## Band gap and maximum atomic spin moment across crystals that contain hydrogen

Here are the band gap and maximum atomic spin moment of 16 crystals that contain hydrogen, as obtained from PBE calculations with SIESTA. The mean atomic mass column needs no calculation, since it is fixed by the formula.

| crystal | mean atomic mass (u) | band gap (eV) | max. spin moment of an atom (μB) |
|---|---|---|---|
| LiFeH4 (Cmmm) | 11 | 0.00 | 1.785 |
| FeCuH4 (Cmmm) | 21 | 0.00 | 2.053 |
| CaFeH3 (cubic perovskite) | 20 | 0.00 | 1.523 |
| FeCu2H6 (Fm-3m) | 21 | 0.00 | 1.114 |
| Zr2VCoH6 (Amm2) | 30 | 0.00 | 1.050 |
| CrH2 (fluorite) | 18 | 0.00 | 1.013 |
| PtMoPb2H12 (C2/m) | 45 | 0.00 | 1.994 |
| TiInH2O4 (Pm) | 29 | 0.00 | 0.817 |
| CoH2SeO5 (C2/c) | 24 | 0.26 | 2.550 |
| FeHO2 (Pnma) | 22 | 0.57 | 3.779 |
| InFeH2O4 (Pm) | 30 | 0.57 | 4.084 |
| NiH2SeO5 (C2/c) | 24 | 1.10 | 1.571 |
| Na2NiH4Se2O10 (P-1) | 22 | 1.28 | 1.570 |
| CrInH2O4 (Pm) | 29 | 1.36 | 2.854 |
| MnH4BrClO2 (Cm) | 23 | 2.04 | 4.557 |
| CsNaMnH6 (F-43m) | 24 | 2.57 | 2.860 |

There is a tendency for the band gap to be larger where the maximum atomic spin moment is larger. FeCuH4 has a larger maximum atomic spin moment than Na2NiH4Se2O10 (2.053 μB vs. 1.570 μB), yet the band gap of FeCuH4 is smaller: 0.00 eV vs. 1.28 eV. The trend also fails for CoH2SeO5 and NiH2SeO5. For CoH2SeO5 the maximum atomic spin moment is 2.550 μB, against 1.571 μB for NiH2SeO5, so its maximum atomic spin moment is larger. Its band gap, however, is smaller: 0.26 eV compared with 1.10 eV. Split the table into the 8 crystals that contain oxygen and the others: the mean maximum atomic spin moment is 2.723 μB for the first group and 1.674 μB for the second. Band gaps calculated with PBE are usually smaller than measured ones. Whether every one of these crystals can actually be made is not something these calculations tell you. Some are known only on paper.